### Maximum atomic spin moments for crystals that contain lanthanum: calculated values

Here we have 10 crystals that contain lanthanum. Their maximum atomic spin moments were computed with MS2, using VASP. Before these calculations, the crystal structures were relaxed with a different method, PBEsol. Unlike the other columns, the mean atomic mass needs no calculation, since the formula fixes it.

```
crystal             structure  max. spin moment of an atom (μB)  mean atomic mass (u)
La4Mn3RuSi4              Pmm2                               2.6                  77.8
LaCo5                  P6/mmm                               1.6                  72.3
La2AlRuO6                I4/m                               0.7                  50.2
La2VCuO6               P4/mmm                               1.0                  48.8
La2VNiO6               P4/mmm                               1.4                  48.3
LaCrO3       cubic perovskite                               2.7                  47.8
La2TiFeO6                 R-3                               0.1                  47.8
LaVO3        cubic perovskite                               1.7                  47.6
La2AlFeO6                I4/m                               0.8                  45.7
LaEuV2O8                I-4m2                               5.9                  43.4
```

Knowing the mean atomic mass of a crystal here tells you little about its maximum atomic spin moment. The maximum atomic spin moment runs from 0.1 μB for La2TiFeO6 up to 5.9 μB for LaEuV2O8.